## Calculated net spin moment per atom outside the frozen 4f shells, lattice parameter c and lattice parameter b: crystals of space group Pbcm that contain antimony

Calculated net spin moment per atom outside the frozen 4f shells, lattice parameter c and lattice parameter b of 8 crystals of space group Pbcm that contain antimony are given below. Method: PBE. Program: VASP.

```
crystal    net moment per atom, without frozen 4f (μB)  c (Å)  b (Å)
TmCrBiSb2                                         0.48   6.17  6.294
PrCrSb3                                           0.47   6.16  6.249
SmCrSb3                                           0.47   6.12  6.223
DyCrSb3                                           0.46   6.07  6.198
TmFeSb3                                           0.23   6.00  6.071
SmVSb3                                            0.00   6.04  6.279
DyVSb3                                            0.00   6.00  6.271
PrVSb3                                            0.00   6.07  6.298
```

The table shows a tendency toward a larger net spin moment per atom outside the frozen 4f shells in crystals with a larger lattice parameter c. Against the tendency: lattice parameter c 6.07 Å for PrVSb3 and 6.00 Å for TmFeSb3, net spin moment per atom outside the frozen 4f shells 0.00 μB and 0.23 μB. The net spin moment per atom outside the frozen 4f shells of PrVSb3 is thus smaller despite its larger lattice parameter c.